For 8 crystals that contain scandium, the table gives formation energy and elastic constant C13. Everything in it was computed with PBEsol in VASP.

```
crystal     structure  formation energy (eV/atom)  C13 (GPa)
Sc4InN5          I4/m                       -1.62      120.4
YSc2AlN4       P4/mmm                       -1.71      110.0
ScAlCu2O4       P-3m1                       -2.23      108.0
ScInN2          P-6m2                       -0.88      103.3
Y2Sc3N5          R-3m                       -1.96       96.0
YSc3B8         P6/mmm                       -0.80       79.0
Sc2Ni2SnTe        R3m                       -0.85       63.3
ScP2           P6/mmm                       -0.58       50.7
```

The highest formation energy here belongs to ScP2, at -0.58 eV/atom. The lowest formation energy belongs to ScAlCu2O4, at -2.23 eV/atom. The elastic constant C13 and the formation energy tend to move in opposite directions here. Where the elastic constant C13 is higher, the formation energy is usually lower. One exception is Sc4InN5 compared with ScAlCu2O4: the elastic constant C13 of Sc4InN5 is higher (120.4 GPa against 108.0 GPa), but its formation energy is higher, at -1.62 eV/atom against -2.23 eV/atom.